Electronic permittivity, longitudinal speed of sound and elastic constant C33 of crystals of space group R-3m

None of the values below were measured. The electronic permittivity, longitudinal speed of sound and elastic constant C33 of these 9 crystals of space group R-3m were calculated with PBE in Quantum ESPRESSO.

```
crystal	electronic relative permittivity	longitudinal speed of sound (km/s)	C33 (GPa)
Na2HCl	2.770	4.6	42.44
AgHF2	2.333	3.3	57.36
LiScF4	2.478	5.5	75.76
NaScF4	2.366	5.6	80.98
Sr2NF	4.619	4.7	84.51
NaHF2	1.701	4.7	90.43
LiAlO2	3.108	9.1	252.74
NaAlO2	2.955	8.6	259.90
MgGeN2	6.499	8.4	414.46
```

By and large, the higher the elastic constant C33, the higher the longitudinal speed of sound. NaHF2 and NaScF4 go against this tendency. NaHF2 has the higher elastic constant C33 (90.43 GPa against 80.98 GPa), yet its longitudinal speed of sound is lower than that of NaScF4: 4.7 km/s compared with 5.6 km/s.

Likewise, the elastic constant C33 of MgGeN2 is higher than that of LiAlO2, 414.46 GPa compared with 252.74 GPa, and still its longitudinal speed of sound is lower: 8.4 km/s for MgGeN2, 9.1 km/s for LiAlO2. For longitudinal speed of sound, the 5 crystals that contain fluorine average 4.8 km/s, against 7.7 km/s for the others.